## Table of minimum direct gap, electron affinity, mean nearest-neighbour distance and ionisation energy across films that contain oxygen

Using PBEsol in the unnamed plane-wave code, we computed the minimum direct gap, electron affinity, mean nearest-neighbour distance and ionisation energy of 9 films that contain oxygen. The table summarizes what came out.

| crystal | crystal structure | film | minimum direct gap (eV) | electron affinity (eV) | mean nearest-neighbour distance (Å) | ionisation energy (eV) |
|---|---|---|---|---|---|---|
| Sr2TiO4(100) | I4/mmm | 3.9 Å | 3.099 | 1.229 | 2.04 | 4.27 |
| RbSrCO3F(11-20) | P-6m2 | 5.3 Å | 3.638 | 1.572 | 1.84 | 5.21 |
| ZrO2(100) | P4_2/nmc | 5.4 Å | 2.588 | 2.171 | 2.06 | 4.76 |
| SiO2(101) | P4_12_12 | 12.3 Å | 5.610 | 2.744 | 1.62 | 8.31 |
| HfGeO4(101) | I4_1/a | 13.2 Å | 3.505 | 2.827 | 1.83 | 6.25 |
| HfTiO4(001) | P2/c | 10.1 Å | 2.240 | 3.847 | 1.94 | 6.09 |
| SrBiClO2(100) | Cmcm | 11.4 Å | 1.563 | 4.346 | 2.36 | 5.91 |
| Cu4SeO(110) | P-43m | 13.2 Å | 0.424 | 4.769 | 1.97 | 5.13 |
| BiVO4(100) | P4/nbm | 8.4 Å | 1.560 | 5.597 | 1.83 | 6.96 |

Of the crystals listed, SrBiClO2(100) has the largest mean nearest-neighbour distance (2.36 Å) and SiO2(101) has the smallest mean nearest-neighbour distance (1.62 Å). Sorting by ionisation energy and by mean nearest-neighbour distance gives broadly opposite orders, since crystals with a higher ionisation energy tend to have a smaller mean nearest-neighbour distance. When SrBiClO2(100) and Sr2TiO4(100) are compared, the tendency is reversed: SrBiClO2(100) has the higher ionisation energy, 5.91 eV against 4.27 eV, yet its mean nearest-neighbour distance is larger, 2.36 Å against 2.04 Å.